Below you'll find 13 crystals of space group I-4m2 with their density and mean nearest-neighbour distance. These are calculated values. The method was PBE, run in ABINIT. The mean atomic mass was not calculated. It is read off from the formula of each crystal.

| crystal | density (g/cm³) | mean atomic mass (u) | mean nearest-neighbour distance (Å) |
|---|---|---|---|
| LaNbSi2O8 | 4.8 | 34.66 | 1.753 |
| Zr2TiSiO8 | 4.5 | 32.20 | 1.794 |
| Zr2SiSnO8 | 5.1 | 38.10 | 1.855 |
| GeSnO4 | 5.6 | 42.56 | 1.946 |
| Al3PN2 | 2.9 | 23.32 | 2.013 |
| GaB2P3 | 3.5 | 30.71 | 2.068 |
| ZrHfO4 | 6.4 | 55.62 | 2.077 |
| Ga3As2N | 5.4 | 62.17 | 2.276 |
| PdSi | 7.0 | 67.25 | 2.513 |
| TaSi | 10.3 | 104.52 | 2.539 |
| SiGe | 4.8 | 50.36 | 2.602 |
| SiSn | 5.5 | 73.40 | 2.799 |
| SiPb | 7.9 | 117.64 | 2.909 |

Crystals with a higher density mostly have a higher mean atomic mass as well. It is a tendency, not a strict rule. GeSnO4 is one case that doesn't fit. Its density of 5.6 g/cm³ is higher than the 5.4 g/cm³ of Ga3As2N. Its mean atomic mass of 42.56 u is lower than the 62.17 u of Ga3As2N.

Ga3As2N has the heavier atoms, yet it is the less dense of the two. Its atoms take up more room. The volume per atom is 19.136 Å³ for Ga3As2N and 12.541 Å³ for GeSnO4. Density is mean atomic mass over volume per atom, so the larger volume decides it. The series SiGe 4.8 g/cm³, SiSn 5.5 g/cm³, SiPb 7.9 g/cm³ changes only one element, down the periodic table. The density rises throughout.